Table of maximum zone-centre phonon frequency without LO shift, transverse speed of sound, shear modulus and longitudinal speed of sound for crystals of three elements

Calculations with GFN1-xTB, performed in tblite 0.8.0, provide the maximum zone-centre phonon frequency without LO shift, transverse speed of sound, shear modulus and longitudinal speed of sound of 14 crystals of three elements, which are shown in the table.

```
crystal          max. phonon at Γ, no LO shift (cm⁻¹)  transverse speed of sound (km/s)  shear modulus (GPa)  longitudinal speed of sound (km/s)
ZrSi3C4 (Amm2)                                 745.39                               4.3                 69.5                               8.452
In5As4P (I-4)                                  325.54                               1.7                 15.8                               3.760
B3AsP2 (Pmm2)                                  763.04                               5.9                132.7                               9.407
Ge8Sn3C (Pm)                                   652.58                               1.9                 20.2                               4.163
HfV3C4 (Pm-3m)                                 888.17                               3.7                113.3                               6.801
Si5SnN8 (I-4)                                  896.36                               4.3                 73.2                               8.324
CdPb5Se6 (C2/m)                                176.08                               1.8                 28.4                               3.116
Ti4CN3 (Pm-3m)                                 530.96                               4.6                116.5                               8.588
Si4Ge5Sn (Imm2)                                348.17                               2.9                 35.6                               5.444
Si5PbN8 (Pm)                                   967.84                               3.8                 62.6                               7.190
V5CN4 (I4/m)                                   526.14                               3.5                 78.8                               6.656
Ag2ICl (R-3m)                                  162.54                               1.4                 12.3                               3.398
SiGe4Sn (C2)                                   365.57                               2.4                 32.3                               4.202
B3AsP2 (Imm2)                                  762.14                               5.9                132.7                               9.398
```

Of all the entries, Ag2ICl shows the lowest maximum zone-centre phonon frequency without LO shift and Si5PbN8 the highest, with values of 162.54 cm⁻¹ and 967.84 cm⁻¹ respectively. In general, the transverse speed of sound is higher where the maximum zone-centre phonon frequency without LO shift is higher, with some exceptions. A case that does not fit is that of HfV3C4 and Ti4CN3. The maximum zone-centre phonon frequency without LO shift is 888.17 cm⁻¹ for HfV3C4 and 530.96 cm⁻¹ for Ti4CN3, and the transverse speed of sound is 3.7 km/s and 4.6 km/s, so the crystal with the higher maximum zone-centre phonon frequency without LO shift here has the lower transverse speed of sound.